Calculations with HSE06@PBE, carried out in GPAW 26.7.0, give the minimum direct gap and ionisation energy of the 12 sheets that contain hydrogen listed below. Prior to the calculations reported here, each structure was relaxed with PBE+D3(BJ).

```
crystal           form  minimum direct gap (eV)  ionisation energy (eV)
AlHO2         2 layers                     6.05                    7.05
MgH2O2        2 layers                     5.03                    5.90
Mg4H2O5   single layer                     4.16                    4.98
LiPH2O2   single layer                     6.81                    7.49
CaHBr         3 layers                     5.48                    7.54
ZrP2H2O6      2 layers                     6.40                    7.90
CaH2O2        4 layers                     5.33                    6.20
SrH4O3    single layer                     6.07                    7.20
MgZnH4O4  single layer                     4.44                    5.52
H3OF          2 layers                     9.15                   10.67
CaCdH4O4      2 layers                     4.43                    5.90
HC            2 layers                     4.42                    5.43
```

With 9.15 eV, H3OF shows the largest minimum direct gap of the set, whereas Mg4H2O5, at 4.16 eV, shows the smallest minimum direct gap. In most cases, a crystal with a higher ionisation energy also has a larger minimum direct gap.

An exception to the tendency is found in CaHBr and SrH4O3, where the ionisation energy is higher for CaHBr (7.54 eV versus 7.20 eV) while the minimum direct gap of CaHBr is smaller (5.48 eV versus 6.07 eV). The 3 crystals that contain magnesium have a mean minimum direct gap of 4.54 eV, the others one of 6.02 eV.